Densities of states near the Fermi level across crystals of three elements

VASP calculations with MS0 give the densities of states near the Fermi level of the 9 crystals of three elements listed here. All crystal structures had been relaxed with r2SCAN prior to these calculations. The mean atomic mass requires no calculation beyond the formula.

```
crystal	structure	mean atomic mass (u)	DOS within 0.2 eV of the Fermi level (states/eV per atom)
Sr2AlO4	I4/mmm	38	0.98
Re2SiGe	P2_1	118	0.68
Nb2CN	Pmmn	53	0.38
Ti3Al2Mo	P-3m1	49	0.38
Ti2CN	Pmmn	30	0.26
BaPt4Si4	I4/m	114	0.24
Zr2CN	Pmmn	52	0.20
Hf2CN	Pmmn	96	0.18
La2CuO4	I4/mmm	58	0.10
```

The density of states near the Fermi level ranges from 0.10 states/eV per atom for La2CuO4 to 0.98 states/eV per atom for Sr2AlO4. Mean atomic mass and density of states near the Fermi level show no clear relation in this table. The density of states near the Fermi level drops monotonically down the group (Ti2CN 0.26 states/eV per atom, Zr2CN 0.20 states/eV per atom, Hf2CN 0.18 states/eV per atom).